The table lists the densities of states near the Fermi level of 8 crystals that contain palladium, as calculated with LDA in FLEUR MaX-R8.1. All calculations were performed on structures previously relaxed with rev-vdW-DF2. The values of mean atomic mass were obtained from the formula, not from the calculations.

\begin{tabular}{lrrr}
\hline
crystal & structure & mean atomic mass (u) & DOS within 0.2 eV of the Fermi level (states/eV per atom) \\
\hline
ZrPdSe4 & P2/m & 85.59 & 0.316 \\
PdSnSe4 & P2/m & 90.17 & 0.259 \\
PdPtSe4 & P2/m & 102.90 & 0.365 \\
ZrPdTe4 & P-3m1 & 118.01 & 0.344 \\
PdMoTe4 & P-3m1 & 118.80 & 0.655 \\
HfPdTe4 & P-3m1 & 132.55 & 0.328 \\
PdReTe4 & P-3m1 & 133.84 & 0.900 \\
PdPtTe4 & P2/m & 135.32 & 0.461 \\
\hline
\end{tabular}

A tendency is seen for the mean atomic mass to rise with the density of states near the Fermi level: a higher density of states near the Fermi level mostly goes with a higher mean atomic mass. Against the trend, a higher density of states near the Fermi level is found for PdPtSe4 than for HfPdTe4 (0.365 states/eV per atom and 0.328 states/eV per atom), whereas the mean atomic mass of PdPtSe4 is lower: 102.90 u, compared with 132.55 u. The 3 crystals that contain selenium have a mean density of states near the Fermi level of 0.313 states/eV per atom. For the others, the mean is 0.538 states/eV per atom.